This report covers 7 crystals that contain silicon. Their shear modulus, formation energy and band gap were obtained from PW91 calculations carried out in SIESTA and are given in the following table.

| crystal | structure | shear modulus (GPa) | formation energy (eV/atom) | band gap (eV) |
|---|---|---|---|---|
| HfNiSi | half-Heusler | 89.72 | -0.80 | 0.74 |
| Si2PbC3 | P3m1 | 111.88 | 0.58 | 0.36 |
| CoSi2 | I4/mmm | 71.83 | -0.05 | 0.00 |
| SiGe | zinc blende | 55.04 | 0.03 | 0.72 |
| PdSi | CsCl type | 20.30 | -0.24 | 0.00 |
| Ni3Si | Cu3Au type | 113.92 | -0.46 | 0.00 |
| SiSn | P3m1 | 37.32 | 0.13 | 0.29 |

Among all entries, the shear modulus is highest for Ni3Si, with 113.92 GPa, and lowest for PdSi, with 20.30 GPa. A comparison of formation energy and shear modulus across the table reveals no clear trend.